Below are 11 crystals that contain fluorine, each with its static permittivity, electronic permittivity and minimum direct gap as calculated with r2SCAN+D3(BJ) in the unnamed code.

```
crystal	structure	static relative permittivity	electronic relative permittivity	minimum direct gap (eV)
MgF2	rutile	5.1	1.954	8.143
BaClF	P4/nmm	8.0	2.835	5.931
SrCa2F6	I4/mmm	7.0	2.190	7.935
TiZnF6	R-3	8.8	2.599	4.617
HfZnF6	R-3	7.3	2.260	7.393
SrClF	P4/nmm	7.8	2.779	6.490
Cs2SiF6	Fm-3m	4.7	1.988	8.203
BaYSe2F	P4/mmm	26.0	5.056	2.219
CaClF	P4/nmm	9.3	2.915	6.289
SnAs2H22C16Br6F2	P-1	4.3	2.981	2.337
BaTiF6	R-3m	10.1	2.545	5.174
```

The minimum direct gap ranges from 2.219 eV for BaYSe2F to 8.203 eV for Cs2SiF6. A higher electronic permittivity tends to go with a smaller minimum direct gap in this table.

The tendency does not hold between CaClF and TiZnF6: the electronic permittivity is 2.915 for CaClF and 2.599 for TiZnF6, but the minimum direct gap is 6.289 eV for CaClF and 4.617 eV for TiZnF6, so CaClF has the larger minimum direct gap. Replacing one element by the next heavier one in its group gives no steady trend in the minimum direct gap: CaClF 6.289 eV, SrClF 6.490 eV, BaClF 5.931 eV. The 3 crystals that contain barium have a mean minimum direct gap of 4.441 eV, the others a mean of 6.426 eV.